Crystals that contain vanadium, computed densities of states near the Fermi level

The table below lists the densities of states near the Fermi level of 10 crystals that contain vanadium, calculated with r2SCAN in the unnamed plane-wave code. Unlike the other columns, the mean atomic mass is not obtained from the calculations but from the composition.

| crystal | structure | mean atomic mass (u) | DOS within 0.2 eV of the Fermi level (states/eV per atom) |
|---|---|---|---|
| Nb2VSn | Ama2 | 89 | 1.28 |
| NbV3N4 | Pm-3m | 38 | 0.83 |
| V3InN4 | Pm-3m | 40 | 0.67 |
| Ti3VSi4 | Pmmm | 38 | 0.58 |
| TiVCN | P4mm | 31 | 0.55 |
| VSiGe | F222 | 51 | 0.52 |
| Nb2VC3 | P-3m1 | 45 | 0.42 |
| TaVN2 | Cm | 65 | 0.40 |
| Ti3V3C4 | P3m1 | 34 | 0.40 |
| Ta2VC3 | P-3m1 | 75 | 0.39 |

No clear relation between the density of states near the Fermi level and the mean atomic mass is apparent in this table. The highest density of states near the Fermi level in the table belongs to Nb2VSn, at 1.28 states/eV per atom. The lowest belongs to Ta2VC3, at 0.39 states/eV per atom. For the 3 entries that contain niobium, the density of states near the Fermi level averages 0.84 states/eV per atom. The remaining entries average 0.50 states/eV per atom.